Table of maximum shift of a host atom and outward shift of the neighbours for sulfur vacancies

Below are 14 sulfur vacancies with their maximum shift of a host atom and outward shift of the neighbours. All values are calculated, with Stillinger-Weber in LAMMPS.

```
crystal     crystal structure                                                                            defect  max. shift of a host atom (Å)  mean outward shift of neighbours (Å)
Cd5Te2SeS2                R3m                                         S vacancy (site 2 of 2), cell of 29 atoms                           0.15                                  0.12
Zn7Te4S3                 Imm2                                         S vacancy (site 2 of 2), cell of 27 atoms                           0.14                                  0.09
Zn3HgS4                    Pm  S vacancy (site 3 of 4), +2% biaxial strain in the (010) plane, cell of 31 atoms                           0.09                                  0.07
Zn3Hg2S5                  R3m                                         S vacancy (site 2 of 5), cell of 29 atoms                           0.05                                  0.03
Cd5SeS4                   R3m                                         S vacancy (site 1 of 4), cell of 29 atoms                           0.02                                  0.02
Zn5SeS4                   I-4                                                       S vacancy, cell of 29 atoms                           0.03                                 −0.01
ZnHgS2                     Cm                                         S vacancy (site 4 of 6), cell of 35 atoms                           0.10                                 −0.01
Zn5CdS6                  P3m1                                         S vacancy (site 6 of 6), cell of 35 atoms                           0.04                                 −0.01
Cd3SeS2                  P31m                                         S vacancy (site 2 of 2), cell of 35 atoms                           0.04                                 −0.01
CdZnS2                  P-4m2                                                       S vacancy, cell of 31 atoms                           0.08                                 −0.02
ZnCdSeS                   R3m                                                       S vacancy, cell of 27 atoms                           0.04                                 −0.03
Zn2Cd2SeS3               P3m1                                        S vacancy (next to 4 Cd), cell of 31 atoms                           0.05                                 −0.04
ZnS                     I-4m2              S vacancy, −1.2% biaxial strain in the (001) plane, cell of 31 atoms                           0.07                                 −0.07
Zn3Cd2S5                  R3m                                         S vacancy (site 1 of 5), cell of 29 atoms                           0.12                                 −0.09
```

There is no clear tendency linking the maximum shift of a host atom with the outward shift of the neighbours among these crystals. Separating out the 11 crystals that contain zinc gives a mean outward shift of the neighbours of −0.01 Å for them and 0.04 Å for the rest.